For 8 crystals that contain copper, unnamed-code calculations at the PBE level give the effective hole mass and electronic permittivity shown below.

| crystal | hole mass (mₑ) | electronic relative permittivity |
|---|---|---|
| CsCu2Br3 (Cmcm) | 2.7 | 3.510 |
| Na2CuAgI4 (P-42m) | 1.2 | 3.816 |
| NaCuAg2I4 (P-42m) | 0.7 | 4.603 |
| NbCu3S4 (P-43m) | 0.8 | 6.354 |
| NbCu3SeS3 (R3m) | 0.8 | 6.619 |
| NbCu3Se2S2 (Cmm2) | 0.7 | 6.867 |
| NbCu3Se3S (R3m) | 0.6 | 7.105 |
| NbCu3Se4 (P-43m) | 0.6 | 7.320 |

Crystals with a larger effective hole mass mostly have a lower electronic permittivity. Against this tendency, the effective hole mass of NbCu3SeS3 exceeds that of NaCuAg2I4 (0.8 mₑ against 0.7 mₑ), while its electronic permittivity is higher: 6.619 against 4.603. Mean effective hole mass: 0.7 mₑ for the 5 crystals that contain niobium, 1.5 mₑ for the rest. Some of these crystals exist only on paper, and calculations like these do not show which can be made.